### Calculated maximum shift of a host atom and maximum gap near the Fermi level for point defects in crystals that contain selenium

Listed below are maximum shift of a host atom and maximum gap near the Fermi level of 9 point defects in crystals that contain selenium. All values were calculated with PBEsol using VASP.

| crystal | crystal structure | defect | max. shift of a host atom (Å) | max. gap near the Fermi level (eV) |
|---|---|---|---|---|
| ZnHgSeS | R3m | S vacancy, cell of 27 atoms | 1.82 | 0.3 |
| ZnCdSe2 | R3m | Se vacancy (next to 1 Cd and 3 Zn), +2% biaxial strain in the (0001) plane, cell of 27 atoms | 1.33 | 1.3 |
| Bi2SeO2 | I4/mmm | Bi interstitial, cell of 26 atoms | 1.10 | 0.3 |
| PtSe2 | – | Pt vacancy, sheet, cell of 35 atoms | 0.62 | 0.5 |
| InBiSe3 | – | Se vacancy (next to 2 Bi and 1 In), sheet, cell of 19 atoms | 0.35 | 0.3 |
| GeSnTeSe | R3m | Ge-on-Te antisite, cell of 28 atoms | 0.29 | 0.3 |
| Cd4Te3Se | P-43m | Cd interstitial, cell of 33 atoms | 0.14 | 0.4 |
| Cd2TeSe | P-4m2 | Se-on-Te antisite, cell of 32 atoms | 0.13 | 0.4 |
| ZnCd3SeS3 | R3m | Se-on-S antisite, cell of 32 atoms | 0.10 | 1.0 |

Maximum shift of a host atom ranges from 0.10 Å for the Se-on-S antisite in ZnCd3SeS3 to 1.82 Å for the S vacancy in ZnHgSeS. Knowing the maximum gap near the Fermi level of a crystal here says little about its maximum shift of a host atom. Split by whether they contain tellurium, the crystals give mean maximum shifts of a host atom of 0.19 Å for the 3 that do and 0.89 Å for the others.